## Silicon-doped crystals: maximum gap near the Fermi level and distance to the site's neighbours

For 17 silicon-doped crystals, the table gives the maximum gap near the Fermi level and distance to the site's neighbours calculated with PBEsol in Quantum ESPRESSO.

| crystal | crystal structure | defect | max. gap near the Fermi level (eV) | mean distance to neighbours (Å) |
|---|---|---|---|---|
| BN | wurtzite | Si-doped, cell of 36 atoms | 4.48 | 1.71 |
| ZrHf3O8 | I-42m | Si-doped, cell of 24 atoms | 4.03 | 1.69 |
| C | diamond | Si-doped, cell of 54 atoms | 3.69 | 1.73 |
| HfCdAs2O8 | I-4m2 | Si-doped, cell of 36 atoms | 2.85 | 1.65 |
| GaPbBO4 | Pnma | Si-doped, cell of 28 atoms | 2.53 | 1.82 |
| GeO2 | Pbcn | Si-doped, cell of 24 atoms | 2.26 | 1.81 |
| GaN | zinc blende | Si-doped, cell of 32 atoms | 1.81 | 1.78 |
| AlNiF5 | Immm | Si-doped, cell of 28 atoms | 1.75 | 1.69 |
| AlGaAsP | R3m | Si-doped, cell of 28 atoms | 1.19 | 2.35 |
| Al5InN6 | P3m1 | Si-doped, cell of 48 atoms | 1.17 | 1.81 |
| AlGa2AsP2 | P3m1 | Si-doped, cell of 24 atoms | 1.12 | 2.35 |
| SnO2 | P4_2/mnm | Si-doped, cell of 24 atoms | 1.08 | 2.24 |
| AlP | Imm2 | Si-doped, −1% biaxial strain in the (110) plane, cell of 32 atoms | 1.00 | 2.40 |
| Al5InAs4P2 | Pmm2 | Si-doped, cell of 24 atoms | 0.87 | 2.44 |
| Tl3AsS3 | R3m | Si-doped, cell of 28 atoms | 0.66 | 2.05 |
| GaIn3P4 | P-43m | Si-doped, cell of 32 atoms | 0.65 | 2.50 |
| Al2BAsP2 | I-4m2 | Si-doped, cell of 30 atoms | 0.50 | 2.36 |

In most cases, the crystals whose maximum gap near the Fermi level is larger have a smaller distance to the site's neighbours. Not every pair follows this. For Si-doped BN, the maximum gap near the Fermi level is larger than for Si-doped HfCdAs2O8 (4.48 eV against 2.85 eV), but the distance to the site's neighbours is larger (1.71 Å against 1.65 Å). Averaged over the 6 crystals that contain phosphorus, the maximum gap near the Fermi level is 0.89 eV. For the rest it is 2.39 eV.